### Notes on crystals that contain palladium: volume per atom and density of states near the Fermi level

We look at 11 crystals that contain palladium in this table. The volume per atom and density of states near the Fermi level were calculated with PBE, using GPAW.

| crystal | structure | volume per atom (Å³) | DOS within 0.2 eV of the Fermi level (states/eV per atom) |
|---|---|---|---|
| Co2PdPt | Cmmm | 13.434 | 1.176 |
| Fe3Pd | Cu3Au type | 13.063 | 1.137 |
| GaPd3 | Cu3Au type | 15.075 | 0.903 |
| TiPdSi | F222 | 15.250 | 0.818 |
| PdPtAsI | P3m1 | 21.779 | 0.634 |
| CuAu3Pd | P3m1 | 18.912 | 0.350 |
| Cu3Pd3Sn2 | R3m | 15.611 | 0.341 |
| NiPd2Si6 | P-3m1 | 15.465 | 0.337 |
| CoPd2PtSi4 | Pm | 14.332 | 0.269 |
| Pd2PtIrSi4 | Pm | 15.042 | 0.237 |
| Pd4Pt2Si3 | Amm2 | 14.665 | 0.209 |

In this table, the density of states near the Fermi level and the volume per atom show no clear relation. The largest volume per atom belongs to PdPtAsI (21.779 Å³). The smallest volume per atom belongs to Fe3Pd (13.063 Å³).